## Calculated work function and surface energy of films that contain hafnium

Calculations were carried out with GPAW 26.7.0 at the PBE level for 7 films that contain hafnium. The work function and surface energy obtained are listed below.

```
crystal,crystal structure,film,work function (eV),surface energy (J/m²)
Hf2P2S(10-11),P-3m1,12.4 Å,4.8,-0.31
HfTaO4(11-20),R-3m,3.5 Å,2.8,0.73
Hf3TiCN3(110),P4mm,11.3 Å,2.5,1.43
Hf5CN4(001),I4/m,4.6 Å,2.8,1.61
HfIrSi2(010),Pmn2_1,11.5 Å,3.7,1.65
HfNi3(0001),P6_3/mmc,10.7 Å,4.7,2.03
HfTiMo2C4(010),C2/m,6.2 Å,3.9,2.88
```

The highest surface energy in the table is found for HfTiMo2C4(010) (2.88 J/m²), and the lowest for Hf2P2S(10-11) (−0.31 J/m²). No clear relation between the work function and the surface energy is apparent in this table.